For 10 crystals of four elements, we compute the shear modulus and transverse speed of sound with MACE-MPA-0, using MACE, and collect the results in the table below.

| crystal | shear modulus (GPa) | transverse speed of sound (km/s) |
|---|---|---|
| K2MnPI (Ima2) | 6 | 1.4 |
| Zn4Cd2Te3S3 (Cm) | 19 | 1.9 |
| Ba4SiGe3O12 (P1) | 25 | 2.3 |
| YTaNi2Sn2 (R3m) | 54 | 2.5 |
| Hf2TiNbS8 (Cmm2) | 31 | 2.5 |
| TaRuWMo (F-43m) | 95 | 2.5 |
| CrFeNiPt (Pmm2) | 87 | 2.7 |
| MnFeCoNi2 (Pm) | 82 | 3.1 |
| Si3GeSnC3 (Pmm2) | 61 | 3.7 |
| SrMgTi2O6 (Fm-3m) | 96 | 4.7 |

The highest transverse speed of sound we find is that of SrMgTi2O6, 4.7 km/s, and the lowest transverse speed of sound is that of K2MnPI, 1.4 km/s. Most crystals follow one pattern here: the higher the shear modulus, the higher the transverse speed of sound. TaRuWMo does not follow this trend. Its shear modulus is higher than that of Si3GeSnC3 (95 GPa against 61 GPa), but its transverse speed of sound is lower (2.5 km/s against 3.7 km/s). TaRuWMo and SrMgTi2O6 have nearly the same shear modulus (95 GPa and 96 GPa), but their transverse speeds of sound differ clearly (2.5 km/s and 4.7 km/s).